## Crystals of space group P3m1 compared by density and volume per atom

We calculated the density and volume per atom of 9 crystals of space group P3m1 with rSCAN, running the calculations in VASP 6.6.1. The table gathers the results. The mean atomic mass is listed for convenience. It is taken from the formula, not from the calculations.

```
crystal  density (g/cm³)  mean atomic mass (u)  volume per atom (Å³)
MgHgO2               7.4                 64.22                  14.4
Si3Ge                3.1                 39.22                  20.7
ZnGeN2               6.0                 41.51                  11.5
GaAlN2               4.8                 31.18                  10.9
ZnSnN2               6.5                 53.03                  13.6
GeSnCO               5.9                 54.84                  15.4
ZnSiN2               4.8                 30.37                  10.4
ZnCdSe2              5.4                 83.93                  25.7
B2SbAs               5.7                 54.58                  15.9
```

Of all the crystals listed, ZnCdSe2 has the largest volume per atom and ZnSiN2 the smallest volume per atom, with 25.7 Å³ and 10.4 Å³. As a rough rule, crystals with a larger volume per atom also tend to have a higher mean atomic mass. Si3Ge and MgHgO2 run against this tendency. Si3Ge has the larger volume per atom of the two (20.7 Å³ and 14.4 Å³), while its mean atomic mass is lower (39.22 u and 64.22 u). Splitting the table helps here. Crystals that contain nitrogen, 4 in all, average 11.6 Å³ in volume per atom, and the rest average 18.4 Å³. In ZnSiN2 10.4 Å³, ZnGeN2 11.5 Å³, ZnSnN2 13.6 Å³, a single element is replaced by the next one down its group each time, and the volume per atom goes up with each replacement.